### Progress table: volume per atom, band gap and effective electron mass of crystals that contain tellurium

The table below lists the volume per atom, band gap and effective electron mass I have calculated so far for 17 crystals that contain tellurium, using r2SCAN in VASP 6.6.1.

\begin{tabular}{lrrrr}
\hline
crystal & structure & volume per atom (Å³) & band gap (eV) & electron mass (mₑ) \\
\hline
Cs2TeI3Cl3 & Fmm2 & 40.67 & 1.9 & 0.48 \\
ZnHg2PbTe4 & R3m & 36.32 & 0.5 & 0.11 \\
In2HgTe4 & I-4 & 36.28 & 0.9 & 0.10 \\
Cd5HgTe6 & P31m & 35.33 & 0.9 & 0.07 \\
Mg2Cd3HgTe6 & C2 & 34.78 & 1.3 & 0.12 \\
CsPt2Te3 & R-3m & 33.89 & 0.8 & 0.30 \\
AlGaIn6Te8 & Amm2 & 33.01 & 0.4 & 0.25 \\
CdAg2SiTe4 & I-42m & 31.53 & 0.6 & 0.09 \\
Al5Sb3Te3 & Pmm2 & 31.14 & 1.2 & 0.21 \\
Zn2CdTe3 & C222\_1 & 30.64 & 1.5 & 0.10 \\
ZnCd3TeSe2S & Cm & 27.82 & 1.0 & 0.11 \\
Ga4GeSb2Te & Fmm2 & 27.72 & 0.4 & 0.03 \\
Cd6TeS5 & Cm & 26.92 & 0.9 & 0.14 \\
Zn4TeSe3 & P3m1 & 24.18 & 1.0 & 0.13 \\
LaCuTeS & P2\_1/c & 23.72 & 0.7 & 0.39 \\
Mg2Zn3TeS4 & R3m & 22.55 & 0.7 & 0.21 \\
WTeO6 & P2\_1 & 12.99 & 1.0 & 0.54 \\
\hline
\end{tabular}

I see no clear relation between effective electron mass and volume per atom in this table.